### Crystals that contain silicon: band gaps

Here we look at 8 crystals that contain silicon. Their band gaps were calculated with TASK, using VASP, and are collected in the table. A relaxation with r2SCAN preceded these calculations and provided the crystal structures. No calculation is needed for the mean atomic mass, which is determined by the formula alone.

| crystal | structure | band gap (eV) | mean atomic mass (u) |
|---|---|---|---|
| Pt2Si | I4/mmm | 0.00 | 139.41 |
| ScAuSi | half-Heusler | 0.62 | 90.00 |
| Cu4SiSn3P8 | C2 | 0.00 | 55.39 |
| SiGe | P-6m2 | 0.86 | 50.36 |
| SiGe | NiAs type | 0.00 | 50.36 |
| MgSiP2 | I-42d | 2.15 | 28.58 |
| Si2BP | I-42d | 0.74 | 24.49 |
| SiC | R3m | 2.72 | 20.05 |

Here the mean atomic mass and the band gap tend to move in opposite directions. Not every pair follows this. Although ScAuSi has a higher mean atomic mass than SiGe (NiAs type) (90.00 u against 50.36 u), its band gap is larger (0.62 eV against 0.00 eV).